**Calculated Poisson's ratio and elastic constant C13 of crystals that contain strontium**

For 19 crystals that contain strontium I calculated the Poisson's ratio and elastic constant C13 with SevenNet-l3i5, running the calculations in SevenNet 0.13.0. The table lists the results.

| crystal | structure | Poisson's ratio | C13 (GPa) |
|---|---|---|---|
| Sr3FeWO7 | I4mm | 0.29 | 73.9 |
| Sr2TaAlO6 | P4/mcc | 0.26 | 114.4 |
| BaSrTi2O6 | R3m | 0.33 | 38.5 |
| Sr2HfPbO6 | P4/mmm | 0.27 | 63.9 |
| Sr2SiO4 | I4/mmm | 0.27 | 95.3 |
| BaSr2Ti3O9 | P-3m1 | 0.25 | 95.6 |
| Sr2Sc2As2C | P-6m2 | 0.35 | 34.4 |
| Sr2MnSnO6 | P-3m1 | 0.38 | 23.2 |
| SrCa2As2 | P-3m1 | 0.29 | 26.0 |
| SrMnWO6 | P312 | 0.31 | 51.5 |
| SrAl2GaAs | P3m1 | 0.37 | 37.6 |
| SrHf2PbO6 | P4/mmm | 0.27 | 83.7 |
| Sr2NbRuO6 | P4/mmm | 0.32 | 100.8 |
| BaSrIN | R3m | 0.30 | 19.8 |
| Sr4ZrO6 | R-3c | 0.28 | 47.1 |
| Sr3ZrRuO7 | I4mm | 0.29 | 80.2 |
| Ba2SrSn3O9 | P-3m1 | 0.24 | 82.0 |
| Ba2SrZr2Nb2O12 | R-3m | 0.26 | 113.0 |
| SrSbP | P4/nmm | 0.39 | 15.8 |

Of all the crystals here, Sr2TaAlO6 has the highest elastic constant C13 (114.4 GPa) and SrSbP the lowest elastic constant C13 (15.8 GPa). Most crystals with a higher elastic constant C13 come out with a lower Poisson's ratio. This does not hold for Sr2NbRuO6 and Sr2HfPbO6: Sr2NbRuO6 has the higher elastic constant C13 of the two, 100.8 GPa against 63.9 GPa, and still the higher Poisson's ratio, 0.32 against 0.27. The 14 crystals that contain oxygen have a mean elastic constant C13 of 75.9 GPa, the others one of 26.7 GPa.